**Band gaps across a set of crystals of space group C2/m that contain sulfur**

None of the values in this table are measured. The band gaps of these 16 crystals of space group C2/m that contain sulfur come from PBE0@PBE calculations carried out in GPAW 26.7.0. The crystal structures were relaxed beforehand with a different method, PBE. The mean atomic mass follows from the formula of each crystal and was not calculated.

```
crystal     band gap (eV)  mean atomic mass (u)
Pb6S5O               1.20                 118.3
Pb5SeS4              1.44                 124.3
Pb6SeS5              1.51                 123.5
Pb6Te3Se2S           1.55                 151.3
Pb5TeS4              1.55                 129.2
GaInS3               2.25                  56.1
BiS2                 2.40                  91.0
Ba2LaNbS6            2.54                  69.9
Na2In2S3             2.78                  53.1
AlGaS3               3.15                  38.6
AgPS3                3.22                  47.0
LuAlS3               3.50                  59.6
LiPS3                3.57                  26.8
Cd2SeSO8             4.55                  38.7
Pb2SO5               5.17                  65.8
Ba2SO5               5.74                  48.3
```

A larger band gap usually goes with a lower mean atomic mass in this table. This is a tendency, and it has exceptions. The tendency does not hold everywhere. Take Pb2SO5 and AlGaS3: Pb2SO5 has the larger band gap, 5.17 eV against 3.15 eV, but its mean atomic mass of 65.8 u is higher than the 38.6 u of AlGaS3.

Here is a further case. Compare Pb6Te3Se2S, whose band gap is 1.55 eV, with Pb6S5O, whose band gap is 1.20 eV. Although Pb6Te3Se2S has the larger band gap, its mean atomic mass of 151.3 u is higher than the 118.3 u found for Pb6S5O. Among the crystals that contain oxygen, of which there are 4, the band gap averages 4.17 eV. The rest of the table averages 2.46 eV.